The following table reports calculated band gaps for 10 crystals of space group Pmm2 that contain selenium. The calculations were made with mBJ, and VASP 6.6.1 was used throughout. Before these calculations, the structures were relaxed with a different method, r2SCAN. It should be understood that the mean atomic mass follows from the formula and is not a calculated result.

| crystal | band gap (eV) | mean atomic mass (u) |
|---|---|---|
| BeCdSeS | 2.66 | 58.1 |
| MgCdSeS | 2.94 | 61.9 |
| NaLiSb2Se4 | 0.42 | 73.7 |
| Zn4Te2SeS | 2.17 | 78.5 |
| Cd4Te2SeS | 1.63 | 102.0 |
| Cd8Te6SeS | 1.61 | 111.0 |
| SnPb3Se4 | 0.51 | 132.0 |
| Cd4Hg4Te6SeS | 0.69 | 133.0 |
| Hg4Te2SeS | 0.00 | 146.1 |
| Hg8Te6SeS | 0.00 | 155.1 |

The mean atomic mass generally decreases as the band gap increases. Where the band gap is larger, the mean atomic mass is for the most part lower. An exception is found in Cd8Te6SeS and NaLiSb2Se4. The band gap of Cd8Te6SeS is larger (1.61 eV against 0.42 eV), but its mean atomic mass, at 111.0 u, is higher than that of NaLiSb2Se4, at 73.7 u. Taking separately the 3 crystals that contain mercury, one obtains a mean band gap of 0.23 eV. The remaining crystals give 1.71 eV. In the series Zn4Te2SeS 2.17 eV, Cd4Te2SeS 1.63 eV, Hg4Te2SeS 0.00 eV, only one element changes, descending one group of the periodic table, and the band gap decreases at each step.